### Results for crystals of space group R-3m that contain sulfur: lattice parameter c, band gap and longitudinal speed of sound

The table lists 12 crystals of space group R-3m that contain sulfur with their lattice parameter c, band gap and longitudinal speed of sound, all calculated with PBEsol in Quantum ESPRESSO 7.5.

| crystal | c (Å) | band gap (eV) | longitudinal speed of sound (km/s) |
|---|---|---|---|
| K4SeS | 25.798 | 2.18 | 3.8 |
| CsLaS2 | 23.773 | 2.35 | 4.0 |
| RbBiS2 | 22.870 | 1.32 | 3.7 |
| KBiS2 | 22.012 | 1.40 | 3.9 |
| ScInS2 | 21.939 | 0.22 | 4.7 |
| KAsS2 | 21.700 | 1.04 | 5.3 |
| KLaS2 | 21.664 | 2.52 | 4.5 |
| NaBiS2 | 20.175 | 1.39 | 3.9 |
| NaInS2 | 19.903 | 1.78 | 4.8 |
| LiSbS2 | 18.509 | 0.87 | 4.7 |
| LiInS2 | 18.309 | 1.62 | 4.9 |
| LiYS2 | 18.209 | 1.73 | 5.3 |

- KBiS2 and ScInS2 have nearly the same lattice parameter c, 22.012 Å and 21.939 Å, yet their longitudinal speeds of sound clearly differ: 3.9 km/s and 4.7 km/s.
- Crystals with a larger lattice parameter c mostly have a lower longitudinal speed of sound, though not in every case.
- One case against the tendency: KAsS2 has a lattice parameter c of 21.700 Å and LiSbS2 one of 18.509 Å, but the longitudinal speed of sound of KAsS2 (5.3 km/s) is higher than that of LiSbS2 (4.7 km/s).
- The 3 crystals that contain bismuth have a mean longitudinal speed of sound of 3.8 km/s, the others one of 4.7 km/s.